Data on lattice parameter c, shear modulus and volume per atom for crystals of space group Pmn2_1 that contain nitrogen

For 8 crystals of space group Pmn2_1 that contain nitrogen, the lattice parameter c, shear modulus and volume per atom were calculated with PET-OMAD-S using UPET 0.3.1 and are given below.

```
crystal,c (Å),shear modulus (GPa),volume per atom (Å³)
Al2PN,5.5114,54.2,14.57
HfMoN,4.9170,112.2,13.20
InAlN2,5.2967,82.7,12.75
TiNbN,4.8219,100.8,12.57
TiMoN,4.7059,120.6,11.73
GaAlN2,5.0948,106.8,10.93
Hf2TiNbN4,5.2474,141.8,10.64
B2PN,4.6935,182.5,8.52
```

At the extremes of lattice parameter c lie Al2PN, with 5.5114 Å, and B2PN, with 4.6935 Å. In most cases, the lattice parameter c is smaller where the shear modulus is higher.

Hf2TiNbN4 departs from this trend: its shear modulus of 141.8 GPa exceeds the 100.8 GPa of TiNbN, yet its lattice parameter c of 5.2474 Å is larger than the 4.8219 Å of TiNbN. The 3 crystals that contain aluminium have a mean lattice parameter c of 5.3010 Å, the others one of 4.8771 Å.